## Product of resistivity and mean free path, maximum zone-centre phonon frequency without LO shift and Drude plasma energy in a set of crystals that contain nitrogen

Here I have collected product of resistivity and mean free path, maximum zone-centre phonon frequency without LO shift and Drude plasma energy for 7 crystals that contain nitrogen. All values were calculated with PBE, using VASP.

| crystal | structure | resistivity × mean free path (×10⁻¹⁶ Ω m²) | max. phonon at Γ, no LO shift (cm⁻¹) | Drude plasma energy (eV) |
|---|---|---|---|---|
| Nb2CN | P4/mmm | 5.9 | 533.21 | 8.3 |
| ZrN | rock salt | 6.8 | 478.27 | 8.7 |
| TiNbCN | P4/mmm | 7.1 | 583.43 | 7.1 |
| TiMoN2 | P-6m2 | 10.7 | 582.79 | 3.6 |
| NbCrN2 | P3m1 | 12.5 | 594.82 | 4.0 |
| Al2PN | R-3m | 13.4 | 481.14 | 5.7 |
| Al3PN2 | P3m1 | 46.5 | 688.53 | 2.3 |

In most pairs of crystals, the one with the higher Drude plasma energy has the lower maximum zone-centre phonon frequency without LO shift. For Nb2CN and Al2PN the order is different: Nb2CN has the higher Drude plasma energy (8.3 eV versus 5.7 eV), while its maximum zone-centre phonon frequency without LO shift (533.21 cm⁻¹) is higher than that of Al2PN (481.14 cm⁻¹).